# Point defects in crystals that contain nitrogen compared by change in volume per atom and distance to the site's neighbours

Here we look at 8 point defects in crystals that contain nitrogen. For each one, the change in volume per atom and distance to the site's neighbours were computed with PET-OMAD-S, using UPET 0.3.1, and the results are collected in the table.

```
crystal   crystal structure                      defect  change in volume (%)  mean distance to neighbours (Å)
Zr3N2                  R-3c                    8.33% Sn                 1.504                            2.530
WMoN2                  Pmm2  Sb-doped, cell of 32 atoms                 2.664                            2.371
TaNbVN3                P3m1   S-doped, cell of 24 atoms                 3.781                            2.283
VWCN                    R3m                       25% O                 1.222                            2.259
TaMoCN                P-6m2                     12.5% B                 0.694                            2.255
NbMo3CN3               P3m1   O-doped, cell of 32 atoms                 0.507                            2.252
MoN                 WC type   O-doped, cell of 36 atoms                 0.351                            2.228
ScN               rock salt                    6.25% Hf                 0.058                            2.206
```

As a rough rule, crystals with a larger change in volume per atom also tend to have a larger distance to the site's neighbours. S-doped TaNbVN3 and Zr3N2 with 8.33% Sn run against this tendency. S-doped TaNbVN3 has the larger change in volume per atom of the two (3.781 % and 1.504 %), while its distance to the site's neighbours is smaller (2.283 Å and 2.530 Å). The largest change in volume per atom belongs to S-doped TaNbVN3 (3.781 %), the smallest to ScN with 6.25% Hf (0.058 %).